## Band gap and energy above the bulk across sheets that contain selenium

Here are calculated band gap and energy above the bulk for 10 sheets that contain selenium. The calculations were done with optB86b-vdW in VASP.

| crystal | form | band gap (eV) | energy above the bulk (J/m²) |
|---|---|---|---|
| TaSe2 | 2 layers | 0.0 | 0.44 |
| GeSe2 | 4 layers | 0.0 | 0.38 |
| HfTeSe | single layer | 0.0 | 0.38 |
| TiSnSe3S | 3 layers | 0.0 | 0.33 |
| GeSb2Te2Se2 | single layer | 0.2 | 0.43 |
| Sc2Te2Se | single layer | 0.2 | 0.39 |
| InBiTeSe2 | single layer | 0.4 | 0.36 |
| SiSeS | single layer | 0.7 | 0.35 |
| SnSe | single layer | 0.9 | 0.57 |
| WSe2 | 3 layers | 1.2 | 0.41 |

I looked for a link between band gap and energy above the bulk here and did not find a clear one.